Values for net spin moment per atom and volume per atom of 9 crystals of space group R3m come from PBEsol calculations run in VASP 6.6.1.

| crystal | net moment per atom (μB) | volume per atom (Å³) |
|---|---|---|
| ZrRuPb2O6 | 0.200 | 13.17 |
| MgCo4O8 | 0.462 | 9.94 |
| Cr3Fe2Se8 | 0.488 | 19.63 |
| Li2V3MnO8 | 0.571 | 9.88 |
| LiMgMn3ZnO8 | 0.572 | 9.78 |
| CrPbTeS | 0.701 | 22.67 |
| Cr3PO7 | 0.818 | 11.27 |
| GdB3C3 | 1.000 | 9.76 |
| Mn4PbTe4Se | 1.937 | 31.21 |

I see no consistent link between the net spin moment per atom and the volume per atom in these data.